**Summary of Debye temperature, density and elastic constant C44 across crystals of space group P6/mmm**

Calculated Debye temperature, density and elastic constant C44 for 11 crystals of space group P6/mmm are tabulated here. Method: PET-OMAD-S, program: UPET.

<table>
<tr><th>crystal</th><th>elastic Debye temperature (K)</th><th>density (g/cm³)</th><th>C44 (GPa)</th></tr>
<tr><td>SrGa2Au3</td><td>191</td><td>11.33</td><td>27.69</td></tr>
<tr><td>HfTa3B8</td><td>623</td><td>12.18</td><td>230.41</td></tr>
<tr><td>YB2</td><td>746</td><td>5.17</td><td>153.88</td></tr>
<tr><td>NaZn2</td><td>258</td><td>4.77</td><td>16.03</td></tr>
<tr><td>CdCu5</td><td>324</td><td>8.80</td><td>40.43</td></tr>
<tr><td>SrGa2Ir3</td><td>316</td><td>12.81</td><td>82.91</td></tr>
<tr><td>CaMg10Cd</td><td>305</td><td>2.15</td><td>13.33</td></tr>
<tr><td>Na2Tl</td><td>135</td><td>5.09</td><td>3.95</td></tr>
<tr><td>InNi</td><td>304</td><td>8.57</td><td>39.94</td></tr>
<tr><td>YZr3B8</td><td>854</td><td>5.94</td><td>208.41</td></tr>
<tr><td>YCo3B2</td><td>576</td><td>7.57</td><td>127.26</td></tr>
</table>

Of all entries, YZr3B8 has the highest Debye temperature at 854 K, while Na2Tl has the lowest at 135 K. Where the Debye temperature is higher, the elastic constant C44 is higher in most cases. The comparison between CaMg10Cd and SrGa2Au3 breaks the pattern. The Debye temperature is 305 K for CaMg10Cd and 191 K for SrGa2Au3, but the elastic constant C44 of CaMg10Cd, 13.33 GPa, is lower than the 27.69 GPa found for SrGa2Au3. Mean Debye temperature: 700 K for the 4 crystals that contain boron, 262 K for the rest.